Below are the mean nearest-neighbour distance and band gap of 6 crystals of space group P6_3/mmc, all calculated in VASP at the RPBE level.

| crystal | mean nearest-neighbour distance (Å) | band gap (eV) |
|---|---|---|
| Mn3Ir | 2.47 | 0.0 |
| Ag | 2.97 | 0.0 |
| Al3Ir | 2.54 | 0.0 |
| Si | 2.38 | 0.5 |
| AlInO3 | 1.97 | 2.1 |
| C | 1.55 | 4.5 |

Where the mean nearest-neighbour distance is larger, the band gap tends to be smaller. Measured band gaps are usually larger than those from RPBE.